Computed maximum gap near the Fermi level and maximum atomic spin moment for point defects in crystals that contain magnesium

For 12 point defects in crystals that contain magnesium, the maximum gap near the Fermi level and maximum atomic spin moment were calculated with WC using SIESTA 5.4.2. The results are tabulated below. The geometries came from an earlier relaxation with PBE.

```
crystal	crystal structure	defect	max. gap near the Fermi level (eV)	max. spin moment of an atom (μB)
Sr2Li2Mg2O5	P-3m1	Sr vacancy, cell of 32 atoms	3.60	0.23
Mg2As2O7	C2/m	Si-doped, cell of 33 atoms	2.88	0.40
Mg4SiGeO8	P3m1	Mg vacancy (site 1 of 2), cell of 27 atoms	3.52	0.36
MgZnO2	P3m1	5.56% N, +2.4% biaxial strain in the (0001) plane	1.09	0.66
Mg3ZnO4	Cmmm	Mg vacancy (site 1 of 2), cell of 31 atoms	3.10	0.18
MgZnSn2O6	R3	Sn vacancy (site 2 of 2), cell of 39 atoms	1.45	0.56
Na2MgSiO4	Pc	Na vacancy (site 2 of 2), cell of 31 atoms	3.74	0.14
Mg2ZnO3	Immm	6.67% As	0.98	0.50
Mg7ZnO8	P2/m	Mg vacancy (site 2 of 5), cell of 31 atoms	3.54	0.28
MgSbF5	P2_1/c	Fe-doped, cell of 28 atoms	2.17	3.66
Ba2MgB6O12	R-3	Na-doped, cell of 42 atoms	5.09	0.19
MgGeO3	R-3	Ag-doped, cell of 40 atoms	1.95	0.40
```

Across the table, the maximum gap near the Fermi level ranged from 0.98 eV for Mg2ZnO3 with 6.67% As to 5.09 eV for Na-doped Ba2MgB6O12. Where the maximum atomic spin moment was larger, the maximum gap near the Fermi level was usually smaller. Fe-doped MgSbF5 and Mg2ZnO3 with 6.67% As went against this tendency. Fe-doped MgSbF5 had the larger maximum atomic spin moment (3.66 μB against 0.50 μB), yet its maximum gap near the Fermi level (2.17 eV) was larger than that of Mg2ZnO3 with 6.67% As (0.98 eV). For the 5 entries that contain zinc, the mean maximum gap near the Fermi level came to 2.03 eV. For the others it came to 3.28 eV.